We calculated the change in volume per atom and distance to the site's neighbours of 9 point defects in crystals that contain sulfur. The method was PET-MAD-S 1.6+D3(BJ), and the program was UPET. The results fill the table below.

```
crystal,crystal structure,defect,change in volume (%),mean distance to neighbours (Å)
HfSnS4,P2/m,"Nb-doped, +1.5% biaxial strain in the (100) plane, cell of 24 atoms",-0.692,2.4857
MoS2,P6_3/mmc,"Te-doped, cell of 24 atoms",3.129,2.6895
Pd3Pb2S2,R-3m,12.5% As,-1.332,2.6328
BiSbTe2S,R3m,14.3% Pb,-0.018,2.9012
WS2,R3m,14.3% V,-0.692,2.3600
Hf3SeS5,P3m1,5% Bi,1.572,3.0257
Sn3SeS5,Cm,10% As,0.428,2.6773
Zr3Se4S2,R3,"Br-doped, cell of 36 atoms",1.008,2.8469
GeSn4Se5S5,P3m1,20% Cl,0.924,2.8087
```

The distance to the site's neighbours ranges from 2.3600 Å for WS2 with 14.3% V up to 3.0257 Å for Hf3SeS5 with 5% Bi. As a rule, the distance to the site's neighbours goes up with the change in volume per atom. It is a tendency, not a law. The tendency does not hold for Te-doped MoS2 and BiSbTe2S with 14.3% Pb. With 3.129 % against -0.018 %, Te-doped MoS2 has the larger change in volume per atom, but with 2.6895 Å against 2.9012 Å, its distance to the site's neighbours is smaller. The 4 crystals that contain selenium have a mean distance to the site's neighbours of 2.8396 Å. The others average 2.6138 Å.